**Computed minimum direct gap and surface energy for films with (110) faces**

This table covers 11 films with (110) faces. Its columns give the minimum direct gap and surface energy, computed with PBEsol using VASP.

```json
[
  {"crystal": "InN(110)", "crystal structure": "zinc blende", "film": "14.1 Å", "minimum direct gap (eV)": 0.313, "surface energy (J/m²)": 1.45},
  {"crystal": "ZnSnAs2(110)", "crystal structure": "I-42d", "film": "10.3 Å", "minimum direct gap (eV)": 0.433, "surface energy (J/m²)": 0.65},
  {"crystal": "PtSnTe4(110)", "crystal structure": "Imma", "film": "5.7 Å", "minimum direct gap (eV)": 0.522, "surface energy (J/m²)": 0.29},
  {"crystal": "Li3Sb(110)", "crystal structure": "Fm-3m", "film": "6.9 Å", "minimum direct gap (eV)": 0.620, "surface energy (J/m²)": 0.66},
  {"crystal": "Zn2CdO3(110)", "crystal structure": "I4/mmm", "film": "9.0 Å", "minimum direct gap (eV)": 0.917, "surface energy (J/m²)": 0.51},
  {"crystal": "SrMgSe2(110)", "crystal structure": "P4/mmm", "film": "8.9 Å", "minimum direct gap (eV)": 0.939, "surface energy (J/m²)": 0.28},
  {"crystal": "CdS(110)", "crystal structure": "zinc blende", "film": "10.3 Å", "minimum direct gap (eV)": 1.547, "surface energy (J/m²)": 0.43},
  {"crystal": "RbInS2(110)", "crystal structure": "I-42d", "film": "5.2 Å", "minimum direct gap (eV)": 2.701, "surface energy (J/m²)": 0.17},
  {"crystal": "NaI(110)", "crystal structure": "rock salt", "film": "11.3 Å", "minimum direct gap (eV)": 3.168, "surface energy (J/m²)": 0.23},
  {"crystal": "Cs2RbI3(110)", "crystal structure": "I4/mmm", "film": "11.3 Å", "minimum direct gap (eV)": 3.901, "surface energy (J/m²)": 0.08},
  {"crystal": "Na2BrCl(110)", "crystal structure": "P4/mmm", "film": "14.4 Å", "minimum direct gap (eV)": 4.563, "surface energy (J/m²)": 0.14}
]
```

The surface energy and the minimum direct gap tend to go opposite ways. A higher surface energy usually comes with a smaller minimum direct gap. There can be exceptions. Not every pair follows this. For Zn2CdO3(110), the surface energy is 0.51 J/m², above the 0.29 J/m² of PtSnTe4(110). But the minimum direct gap of Zn2CdO3(110) is 0.917 eV, which is larger than the 0.522 eV of PtSnTe4(110). In the table, InN(110) has the highest surface energy. That value is 1.45 J/m². At the other end sits Cs2RbI3(110), with 0.08 J/m².